Calculations were carried out with VASP at the PW91 level for 12 crystals of two elements. The mean nearest-neighbour distance, formation energy and density obtained are listed below. Slightly too large volumes, and hence slightly too low densities, are usually obtained with PW91.

```
crystal,structure,mean nearest-neighbour distance (Å),formation energy (eV/atom),density (g/cm³)
ZrIr3,P6_3/mmc,2.7790,-0.71,17.368
NiP,Cmcm,2.2929,-0.20,5.999
AgMo,WC type,2.7729,0.51,10.172
CrSi2,P6_222,2.4760,-0.30,5.009
TaV,CsCl type,2.7463,0.02,12.075
RuMo,WC type,2.7430,0.06,11.025
OsO2,rutile,1.9740,-0.98,11.180
MgAu2,cubic Laves,2.9202,-0.33,11.662
MoN,NiAs type,2.1801,-0.46,9.049
ZrPt3,P6_3/mmc,2.8386,-1.03,16.825
CoPd,R-3m,2.6491,0.11,10.252
TiC,rock salt,2.1672,-0.91,4.880
```

The mean nearest-neighbour distance and the density are found to rise together in most cases. A departure from this tendency is seen for CrSi2 and OsO2. Although the mean nearest-neighbour distance of CrSi2 (2.4760 Å) is larger than that of OsO2 (1.9740 Å), its density is lower, at 5.009 g/cm³ against 11.180 g/cm³. A pair with closely matching mean nearest-neighbour distances is formed by ZrIr3 (2.7790 Å) and RuMo (2.7430 Å). Their densities are nevertheless clearly apart, at 17.368 g/cm³ and 11.025 g/cm³. The density ranges from 4.880 g/cm³ for TiC to 17.368 g/cm³ for ZrIr3.